**Table of change in volume per atom and distance to the site's neighbours, point defects in crystals that contain arsenic**

Here are change in volume per atom and distance to the site's neighbours of 13 point defects in crystals that contain arsenic. Every number comes from an r2SCAN calculation in GPAW.

```
crystal    crystal structure                                           defect  change in volume (%)  mean distance to neighbours (Å)
BaRh2As2              I4/mmm                       Cs-doped, cell of 25 atoms                  1.79                           3.7620
Ga5SbAs4                 R3m                       Pb-doped, cell of 30 atoms                  3.31                           2.7413
AlGa5As5P               P3m1                                         6.67% Te                  2.11                           2.6924
AlAs             zinc blende                                         6.25% Sn                  1.76                           2.6702
AlGaInAs3               Imm2                                         16.7% Se                  2.91                           2.6468
GaInAs2                  R3m                       Sn-doped, cell of 28 atoms                  1.11                           2.6270
Al3AsPN                 P3m1                       Te-doped, cell of 24 atoms                  3.71                           2.6052
Ga3SbAs2                P3m1                       Se-doped, cell of 24 atoms                  1.75                           2.6045
InAs             zinc blende                       Au-doped, cell of 32 atoms                 −0.63                           2.5234
Al4AsP3                  R3m                       Ge-doped, cell of 32 atoms                  1.07                           2.4641
Ga2SbAs                 Pmm2  25% Ge, −0.8% biaxial strain in the (100) plane                 −1.49                           2.4512
Al4BSbAs4                 Cm                                           25% Zn                 −1.59                           2.4474
GaAs             zinc blende                                         6.25% Si                 −0.17                           2.3945
```

Change in volume per atom ranges from −1.59 % for Al4BSbAs4 with 25% Zn to 3.71 % for Te-doped Al3AsPN. Crystals with a larger distance to the site's neighbours tend to have a larger change in volume per atom as well, though not without exceptions. The tendency breaks for Cs-doped BaRh2As2 and Te-doped Al3AsPN. Although the distance to the site's neighbours of Cs-doped BaRh2As2 (3.7620 Å) is larger than that of Te-doped Al3AsPN (2.6052 Å), the change in volume per atom of Cs-doped BaRh2As2 (1.79 %) is smaller than that of Te-doped Al3AsPN (3.71 %). Sn-doped GaInAs2 and Te-doped Al3AsPN have nearly the same distance to the site's neighbours (2.6270 Å and 2.6052 Å) but clearly different change in volume per atom (1.11 % and 3.71 %).